## Crystals that contain aluminium: formation energy, effective hole mass and density

The table lists the formation energy, effective hole mass and density of 14 crystals that contain aluminium, calculated with PBEsol in VASP.

```
crystal      structure  formation energy (eV/atom)  hole mass (mₑ)  density (g/cm³)
Al3Ga2As3P2        R3m                      -0.424            0.23             3.86
ScAlGaInAs4         Pm                      -0.389            0.13             4.55
MgZrAl2O6         Pmma                      -3.102            1.18             4.65
AlGa4InAs6          Cm                      -0.306            0.08             5.11
Sc3AlInN5         P2/m                      -1.412            0.45             5.26
MgZrAlIr         F-43m                      -0.654            0.62             8.50
NaLiAl2O4       C222_1                      -2.692            2.70             2.64
Al3Ga2InP6          Pm                      -0.446            0.31             3.42
AlGaB2O6           R-3                      -2.529            1.34             4.30
Al3In2AsP4        Imm2                      -0.402            0.38             3.72
Al8SbAs7            Pm                      -0.377            0.29             3.78
Al5GaAs3P3          Cm                      -0.467            0.27             3.34
Al7SbAs2P4          Cm                      -0.444            0.35             3.12
Al4InSb4P          I-4                      -0.171            0.20             4.38
```

The density ranges from 2.64 g/cm³ for NaLiAl2O4 to 8.50 g/cm³ for MgZrAlIr. Density and effective hole mass show no clear relation in this table. For AlGaB2O6 and Al4InSb4P, the density is close (4.30 g/cm³, 4.38 g/cm³), while the effective hole mass is not (1.34 mₑ, 0.20 mₑ).